This table gives calculated values of density and band gap for 13 crystals that contain arsenic. The calculations were done with r2SCAN in the unnamed code.

| crystal | density (g/cm³) | band gap (eV) |
|---|---|---|
| ZrAs2S6 (P4_2/m) | 2.9 | 1.341 |
| Al6Sb3As2P (Cm) | 3.8 | 0.915 |
| K4ZnBiAs (R3m) | 3.0 | 0.904 |
| GaB4As5 (Cm) | 5.3 | 0.784 |
| Li4Mn3FeAs4O16 (Pm) | 4.2 | 0.741 |
| Al2In3SbAs4 (Cm) | 5.0 | 0.727 |
| CuSiAsS (R3m) | 4.3 | 0.390 |
| In6SbAs3P2 (P31m) | 5.3 | 0.376 |
| AlGa3AsPN2 (Cm) | 4.9 | 0.260 |
| AlGa2InAs2N2 (Cm) | 5.5 | 0.000 |
| Ga3InAs2N2 (P3m1) | 5.9 | 0.000 |
| AlGa2InAsN3 (Cm) | 5.1 | 0.000 |
| CdAs (rock salt) | 7.1 | 0.000 |

There is a tendency here: the higher the density, the smaller the band gap. It does not hold for every pair. Compare GaB4As5 with AlGa3AsPN2. Although GaB4As5 has the higher density of the two (5.3 g/cm³ and 4.9 g/cm³), its band gap of 0.784 eV is larger than the 0.260 eV of AlGa3AsPN2. The density ranges from 2.9 g/cm³ for ZrAs2S6 up to 7.1 g/cm³ for CdAs.